The net spin moment per atom and density of states near the Fermi level of crystals that contain cobalt from calculation

We calculated the net spin moment per atom and density of states near the Fermi level of 18 crystals that contain cobalt with PBE in FLEUR MaX-R8.1. The table collects the results. The structures had been relaxed with LDA before these calculations.

| crystal | net moment per atom (μB) | DOS within 0.2 eV of the Fermi level (states/eV per atom) |
|---|---|---|
| CoCu3 (Cmmm) | 0.346 | 0.6 |
| CoCu2 (fluorite) | 0.504 | 1.7 |
| GaInCo4 (P-6m2) | 0.641 | 1.7 |
| Co2Ru (Amm2) | 0.651 | 1.2 |
| CoNiCu (P3m1) | 0.693 | 1.0 |
| CoRu3 (Cmmm) | 0.792 | 1.4 |
| Co3Cu2 (Immm) | 0.928 | 1.0 |
| Co2NiCu (Cm) | 0.928 | 1.1 |
| CoPt (R-3m) | 1.044 | 1.0 |
| Co4Ni3Cu (Pmmm) | 1.067 | 1.1 |
| Co5Ni2Pt3 (P2/m) | 1.117 | 1.1 |
| Co2Pd (CdI2 type) | 1.235 | 0.8 |
| Co4Cu (Immm) | 1.263 | 0.9 |
| Co3Pd (Pmm2) | 1.349 | 0.8 |
| MnFeCo3Pd3 (Pmmm) | 1.428 | 1.1 |
| Mn2CoPd (Pmmm) | 1.518 | 1.5 |
| Mn2FeCo (Pmmm) | 1.600 | 1.3 |
| Fe4Co3Pd (Im-3m) | 2.066 | 1.0 |

Across the table, the density of states near the Fermi level gives no clear indication of the net spin moment per atom. The mean net spin moment per atom is 1.698 μB for the 3 crystals that contain iron and 0.938 μB for the others. In the table, the largest net spin moment per atom belongs to Fe4Co3Pd (2.066 μB) and the smallest net spin moment per atom to CoCu3 (0.346 μB).